# Crystals of space group R-3: minimum direct gaps

Below are calculated values of minimum direct gaps for 14 crystals of space group R-3. The calculations used SCAN in VASP 6.6.1. PBE was used for the preceding structure relaxation. Mean atomic masses are taken from the formulas.

```
crystal    minimum direct gap (eV)  mean atomic mass (u)
MoPbH2O6                      1.25                  40.1
NaBiO3                        1.47                  56.0
LiBiO3                        1.61                  52.8
ZnSnO3                        1.87                  46.4
ZnSiCl6                       2.70                  38.3
NaSbO3                        3.25                  38.5
Li2TaNbO6                     3.33                  38.4
Li2NbSbO6                     3.50                  32.5
CsAuC2N2                      3.93                  63.7
La3YO6                        4.26                  60.2
LiNbO3                        4.35                  29.6
La3ScO6                       4.46                  55.8
LiTaO3                        4.85                  47.2
Si5P6O25                      6.27                  20.2
```

The mean atomic mass and the minimum direct gap show no clear relation in this table. Si5P6O25 has the largest minimum direct gap in the table, at 6.27 eV. MoPbH2O6 has the smallest, at 1.25 eV. ZnSnO3 and LiTaO3 are close in mean atomic mass: 46.4 u and 47.2 u. In minimum direct gap they are far apart: 1.87 eV and 4.85 eV.